# Comparing vanadium vacancies by maximum shift of a host atom, density of states near the Fermi level and outward shift of the neighbours

None of the numbers below were measured. The maximum shift of a host atom, density of states near the Fermi level and outward shift of the neighbours of these 6 vanadium vacancies were calculated with PBEsol in GPAW 26.7.0.

```json
[
  {"crystal": "ZrV2", "crystal structure": "cubic Laves", "defect": "V vacancy, cell of 23 atoms", "max. shift of a host atom (Å)": 0.185, "DOS within 0.4 eV of the Fermi level (states/eV per atom)": 1.6, "mean outward shift of neighbours (Å)": -0.160},
  {"crystal": "V", "crystal structure": "bcc", "defect": "V vacancy, cell of 31 atoms", "max. shift of a host atom (Å)": 0.153, "DOS within 0.4 eV of the Fermi level (states/eV per atom)": 1.5, "mean outward shift of neighbours (Å)": -0.153},
  {"crystal": "VS2", "crystal structure": "–", "defect": "V vacancy, sheet, cell of 35 atoms", "max. shift of a host atom (Å)": 0.088, "DOS within 0.4 eV of the Fermi level (states/eV per atom)": 0.5, "mean outward shift of neighbours (Å)": -0.024},
  {"crystal": "VGe3", "crystal structure": "Pm-3n", "defect": "V vacancy, cell of 31 atoms", "max. shift of a host atom (Å)": 0.013, "DOS within 0.4 eV of the Fermi level (states/eV per atom)": 0.7, "mean outward shift of neighbours (Å)": 0.005},
  {"crystal": "VAl", "crystal structure": "WC type", "defect": "V vacancy, cell of 35 atoms", "max. shift of a host atom (Å)": 0.138, "DOS within 0.4 eV of the Fermi level (states/eV per atom)": 0.8, "mean outward shift of neighbours (Å)": 0.042},
  {"crystal": "VPtSi", "crystal structure": "half-Heusler", "defect": "V vacancy, cell of 23 atoms", "max. shift of a host atom (Å)": 0.098, "DOS within 0.4 eV of the Fermi level (states/eV per atom)": 0.7, "mean outward shift of neighbours (Å)": 0.098}
]
```

There is a clear tendency here for a larger maximum shift of a host atom to come with a higher density of states near the Fermi level. Not every crystal fits. The V vacancy in VS2 has a maximum shift of a host atom of 0.088 Å and the V vacancy in VGe3 one of 0.013 Å, so the maximum shift of a host atom of the V vacancy in VS2 is larger. Yet the density of states near the Fermi level of the V vacancy in VS2 is lower: 0.5 states/eV per atom against 0.7 states/eV per atom. The V vacancy in ZrV2 has the highest density of states near the Fermi level in the table, at 1.6 states/eV per atom, and the V vacancy in VS2 the lowest, at 0.5 states/eV per atom.